Calculation setup: r2SCAN, code GPAW 26.7.0. The table gives minimum direct gap and effective hole mass for 7 crystals that contain nitrogen. All calculations use structures relaxed previously with PBEsol.

| crystal | structure | minimum direct gap (eV) | hole mass (mₑ) |
|---|---|---|---|
| GaAlN2 | R3m | 3.4 | 0.52 |
| AlGa2N3 | I-4m2 | 3.1 | 0.53 |
| YGa4BN6 | P3m1 | 2.2 | 1.12 |
| Sc2AlInN4 | Pmmm | 1.3 | 0.41 |
| AlIn2N3 | R3 | 1.0 | 0.40 |
| GaInN2 | R3m | 0.6 | 0.20 |
| YScN2 | P4/mmm | 0.4 | 0.36 |

As a rule, minimum direct gap and effective hole mass go up together here: a larger minimum direct gap mostly comes with a larger effective hole mass. GaAlN2 goes against this: its minimum direct gap is larger than that of YGa4BN6 (3.4 eV against 2.2 eV), yet its effective hole mass is smaller (0.52 mₑ against 1.12 mₑ).